**Crystals of space group Fmmm and their longitudinal speed of sound, Poisson's ratio and density**

The table lists the longitudinal speed of sound, Poisson's ratio and density of 14 crystals of space group Fmmm, calculated with PET-OMat-S in UPET.

| crystal | longitudinal speed of sound (km/s) | Poisson's ratio | density (g/cm³) |
|---|---|---|---|
| Co7Pd | 5.58 | 0.293 | 9.36 |
| Mn2Al3InCo2 | 5.62 | 0.291 | 6.66 |
| TaAl2Co | 4.72 | 0.390 | 8.23 |
| ZrMoSi | 6.40 | 0.258 | 7.20 |
| Mn2Fe3Co7 | 4.85 | -0.048 | 9.08 |
| Nb3Al7Ru2 | 5.91 | 0.385 | 5.86 |
| Fe2Pd | 4.40 | 0.436 | 9.13 |
| NbW4 | 5.02 | 0.315 | 16.64 |
| CoNiB | 7.04 | 0.314 | 8.22 |
| Mn2Fe3 | 5.87 | 0.318 | 8.15 |
| MnFe4Co6Ni5 | 5.37 | 0.286 | 8.65 |
| NbW6 | 5.03 | 0.308 | 17.27 |
| Ta2WMo2 | 4.82 | 0.346 | 14.60 |
| Fe3Ni2 | 5.41 | 0.336 | 8.36 |

NbW6 shows the highest density, 17.27 g/cm³. At the other end, Nb3Al7Ru2 has the lowest density, 5.86 g/cm³. On the whole, the density and the longitudinal speed of sound move in opposite directions, with a higher density mostly matching a lower longitudinal speed of sound.

A departure from this pattern appears for Co7Pd and TaAl2Co. The density is higher for Co7Pd (9.36 g/cm³) than for TaAl2Co (8.23 g/cm³), yet the longitudinal speed of sound is higher for Co7Pd (5.58 km/s) than for TaAl2Co (4.72 km/s). The comparison of NbW6 with Fe2Pd also departs from the tendency. The density is 17.27 g/cm³ for NbW6 and 9.13 g/cm³ for Fe2Pd, so it is higher for NbW6. The longitudinal speed of sound of NbW6, 5.03 km/s, is nonetheless higher than the 4.40 km/s obtained for Fe2Pd. Averaged over the 3 crystals that contain tungsten, the density is 16.17 g/cm³, against 8.08 g/cm³ for the rest.